# Crystals that contain magnesium and their static permittivity, electronic permittivity and elastic constant C44

Below are 8 crystals that contain magnesium. The columns give their static permittivity, electronic permittivity and elastic constant C44. These values come from LDA calculations in Quantum ESPRESSO. The mean atomic mass is a property of the formula. The calculations do not produce it.

| crystal | structure | static relative permittivity | mean atomic mass (u) | electronic relative permittivity | C44 (GPa) |
|---|---|---|---|---|---|
| MgBe2As2 | P-3m1 | 18.3 | 38.43 | 10.753 | 32 |
| MgSe | rock salt | 16.9 | 51.64 | 6.740 | 46 |
| MgBe2P2 | P-3m1 | 16.7 | 20.86 | 9.784 | 44 |
| MgS | rock salt | 14.3 | 28.18 | 5.597 | 57 |
| MgBe2N2 | P-3m1 | 11.4 | 14.07 | 4.603 | 173 |
| MgO | rock salt | 9.7 | 20.15 | 3.189 | 153 |
| MgGeN2 | I-42d | 9.0 | 31.24 | 5.015 | 141 |
| MgSe | zinc blende | 7.2 | 51.64 | 4.816 | 23 |

The highest elastic constant C44 belongs to MgBe2N2, with 173 GPa. The lowest belongs to MgSe (zinc blende), with 23 GPa. Crystals with a higher elastic constant C44 mostly have a lower mean atomic mass. This is a tendency, not a strict rule. An exception: MgGeN2 has an elastic constant C44 of 141 GPa, above the 44 GPa of MgBe2P2. Its mean atomic mass, 31.24 u, is higher than the 20.86 u of MgBe2P2.